# Calculated defect formation energy and maximum gap near the Fermi level for titanium vacancies

Below are the calculated defect formation energy and maximum gap near the Fermi level of 6 titanium vacancies. The calculations used PBE+D3(BJ) as implemented in GPAW 26.7.0.

| crystal | crystal structure | defect | defect formation energy (eV) | max. gap near the Fermi level (eV) |
|---|---|---|---|---|
| TiBrN | Pmmn | Ti vacancy, cell of 23 atoms | 10.7 | 1.2 |
| Ti2BrN2Cl | R3m | Ti vacancy (site 2 of 2), cell of 23 atoms | 10.4 | 1.0 |
| ZrHfTi2S8 | P3m1 | Ti vacancy (site 2 of 2), cell of 35 atoms | 5.6 | 0.3 |
| Hf2TiSe3S3 | P3m1 | Ti vacancy, cell of 35 atoms | 5.3 | 0.3 |
| TiSnSe2S2 | P3m1 | Ti vacancy, cell of 23 atoms | 5.2 | 0.6 |
| TiPBr | P3m1 | Ti vacancy, cell of 26 atoms | 3.8 | 0.3 |

On the whole, maximum gap near the Fermi level and defect formation energy rise together in this table: where the maximum gap near the Fermi level is larger, the defect formation energy is mostly higher too. The comparison of the Ti vacancy in TiSnSe2S2 with the Ti vacancy in ZrHfTi2S8 runs against the tendency: the maximum gap near the Fermi level of the Ti vacancy in TiSnSe2S2 is larger (0.6 eV against 0.3 eV), whereas its defect formation energy is lower (5.2 eV against 5.6 eV). Among the 3 crystals that contain sulfur, the defect formation energy averages 5.4 eV. For the remaining crystals, the average is 8.3 eV. Of all the entries, the Ti vacancy in TiBrN reaches the highest defect formation energy and the Ti vacancy in TiPBr the lowest, with 10.7 eV and 3.8 eV respectively.

Only neutral defects are considered, and their energies are defined for exchange of atoms with the pure elements.